**Crystals of two elements and their calculated elastic constant C11, longitudinal speed of sound and Debye temperature**

The table below gives the elastic constant C11, longitudinal speed of sound and Debye temperature of 15 crystals of two elements. I calculated all values with PET-OMat-S in UPET.

| crystal | C11 (GPa) | longitudinal speed of sound (km/s) | elastic Debye temperature (K) |
|---|---|---|---|
| Na3P (P6_3/mmc) | 47 | 4.953 | 329 |
| ZnSe (P4_2/mnm) | 68 | 4.010 | 230 |
| ErSc (WC type) | 78 | 3.529 | 226 |
| Mg2Co (CdI2 type) | 94 | 4.607 | 262 |
| ScCu (CsCl type) | 118 | 5.069 | 341 |
| MgSe (rock salt) | 118 | 5.383 | 383 |
| NiCu2 (fluorite) | 138 | 4.388 | 233 |
| Al3Rh (R-3m) | 163 | 5.994 | 443 |
| ZrC (zinc blende) | 170 | 6.040 | 371 |
| Nb2Cu (P4/mmm) | 192 | 4.940 | 254 |
| Pt3Sn (Cu3Au type) | 253 | 3.915 | 233 |
| TaP (WC type) | 291 | 5.739 | 441 |
| Ni4W (I4/m) | 313 | 5.358 | 404 |
| MnFe2 (P-3m1) | 330 | 5.912 | 451 |
| Co3Pd (R-3m) | 335 | 5.593 | 436 |

A higher longitudinal speed of sound usually goes together with a higher Debye temperature in this table. ZrC does not fit this tendency: its longitudinal speed of sound is higher than that of TaP (6.040 km/s against 5.739 km/s), yet its Debye temperature is lower (371 K against 441 K). ZrC has the highest longitudinal speed of sound in the table, at 6.040 km/s, while ErSc has the lowest, at 3.529 km/s.